## Calculated formation energy and mean nearest-neighbour distance of crystals of space group Imm2

The table covers 8 crystals of space group Imm2. Their formation energy and mean nearest-neighbour distance were obtained from calculations with PET-OMat-S in UPET.

```
crystal,formation energy (eV/atom),mean nearest-neighbour distance (Å)
Al4W4BiSb3,0.22,2.784
InFe6Pb5,0.30,2.699
W3MoSi7Ge,-0.31,2.606
NbMoAs2,-0.42,2.590
Al2InAs3,-0.39,2.507
Al3As2N,-0.60,2.113
V4Ni4N,-0.14,2.038
ZrWMoN3,-0.54,1.995
```

Across the table, formation energy and mean nearest-neighbour distance largely rise together. V4Ni4N and NbMoAs2 do not follow this: V4Ni4N has the higher formation energy (-0.14 eV/atom against -0.42 eV/atom), but its mean nearest-neighbour distance is smaller (2.038 Å against 2.590 Å). The 3 crystals that contain arsenic have a mean formation energy of -0.47 eV/atom. For the others, the mean is -0.09 eV/atom.